Debye temperature, elastic constant C33 and formation energy of crystals of three elements

Here you will find calculated values of the Debye temperature, elastic constant C33 and formation energy for 17 crystals of three elements. The calculations were done with SevenNet-l3i5 in SevenNet 0.13.0.

| crystal | structure | elastic Debye temperature (K) | C33 (GPa) | formation energy (eV/atom) |
|---|---|---|---|---|
| Mg5Zn2O7 | R-3m | 658.09 | 283 | -2.3004 |
| ScInO3 | R-3 | 495.13 | 216 | -2.5282 |
| TiSiO4 | R-3m | 452.90 | 153 | -2.9083 |
| Ti2S2O | P-6m2 | 447.14 | 222 | -1.8612 |
| TiAlCo2 | P4/mmm | 435.89 | 239 | -0.5970 |
| NiRuSi2 | P4/mmm | 386.78 | 302 | -0.4833 |
| CoPdSi | P6_3/mmc | 343.96 | 291 | -0.4367 |
| HfGeS4 | I4_1/a | 298.98 | 129 | -0.7598 |
| Cd2HgF6 | P-3m1 | 249.28 | 111 | -1.9750 |
| NaAuO | P4/mmm | 237.96 | 320 | -0.7077 |
| LiBSe2 | P3m1 | 230.21 | 102 | -0.3454 |
| Zr2TeS3 | R-3m | 224.05 | 78 | -1.3468 |
| LiBiO2 | R-3m | 215.33 | 101 | -1.3292 |
| Y2ZnPt | P4/mmm | 197.35 | 100 | -0.8308 |
| SnPb4Se5 | I4/mmm | 181.18 | 104 | -0.5416 |
| La2In8Co | P4/mmm | 177.14 | 75 | -0.3801 |
| Ca3La3Pb2 | R-3m | 155.90 | 54 | -0.3888 |

The highest elastic constant C33 in the table belongs to NaAuO, at 320 GPa. The lowest belongs to Ca3La3Pb2, at 54 GPa. Looking at the elastic constant C33 and the Debye temperature side by side, the two tend to rise together. NaAuO and TiSiO4 go against this tendency. The elastic constant C33 of NaAuO (320 GPa) is higher than that of TiSiO4 (153 GPa), yet its Debye temperature (237.96 K) is lower than the Debye temperature of TiSiO4 (452.90 K). The same kind of exception appears for NiRuSi2 and ScInO3. Although NiRuSi2 has the higher elastic constant C33, with 302 GPa against 216 GPa, the Debye temperature of NiRuSi2 is lower, at 386.78 K compared with 495.13 K for ScInO3. The mean elastic constant C33 is 249 GPa for the 3 crystals that contain silicon and 152 GPa for all the others.